# Table of work function and surface energy for films that contain niobium

The table lists the work function and surface energy of 7 films that contain niobium, calculated with PBE in GPAW.

```
crystal          crystal structure    film  work function (eV)  surface energy (J/m²)
NbReSi(10-10)                P-62m  11.9 Å                 4.5                  2.570
NbV2Si6(001)                  C222  19.3 Å                 4.2                  2.178
HfNbN2(11-20)                P-6m2   4.6 Å                 3.8                  2.337
NbVN2(11-20)                 P-6m2   4.3 Å                 3.8                  2.820
TaNb2CN2(001)                 Immm   4.7 Å                 3.5                  1.777
Nb3VC2N2(11-20)              P-6m2   9.1 Å                 3.4                  1.663
Ti3NbN4(100)                I4/mmm   6.4 Å                 2.8                  1.233
```

With some exceptions, the crystals with larger work functions are also those with higher surface energies. NbV2Si6(001) and NbVN2(11-20) run against this tendency. Although the work function of NbV2Si6(001) is larger, 4.2 eV as against 3.8 eV, its surface energy (2.178 J/m²) is lower than that of NbVN2(11-20) (2.820 J/m²).